The values in the table are computed ones: the substitution energy and density of states near the Fermi level of 7 gold-doped crystals, from r2SCAN runs in VASP 6.6.1.

```
crystal   crystal structure                      defect  substitution energy (eV)  DOS within 0.4 eV of the Fermi level (states/eV per atom)
VIr3                 I4/mmm  Au-doped, cell of 32 atoms                     1.200                                                       0.72
Al3Co                P4/mmm  Au-doped, cell of 32 atoms                     0.887                                                       0.42
ZrPd7As2             I4/mmm  Au-doped, cell of 30 atoms                     0.676                                                       0.44
TaPd3                I4/mmm  Au-doped, cell of 36 atoms                     0.519                                                       0.38
Cu4Pd                  C2/m  Au-doped, cell of 30 atoms                     0.248                                                       0.30
CuSn              NiAs type  Au-doped, cell of 32 atoms                    -0.291                                                       0.29
Al                   I4/mmm  Au-doped, cell of 36 atoms                    -0.474                                                       0.35
```

- There is a tendency in the table: a higher substitution energy mostly comes with a higher density of states near the Fermi level.
- An example that breaks the trend is Au-doped Al3Co, which has a higher substitution energy than Au-doped ZrPd7As2 (0.887 eV and 0.676 eV) but a density of states near the Fermi level that is lower (0.42 states/eV per atom and 0.44 states/eV per atom).
- The highest substitution energy belongs to Au-doped VIr3 (1.200 eV), the lowest substitution energy to Au-doped Al (-0.474 eV).

Each defect is neutral, and its energy is counted for atoms exchanged with the pure elements.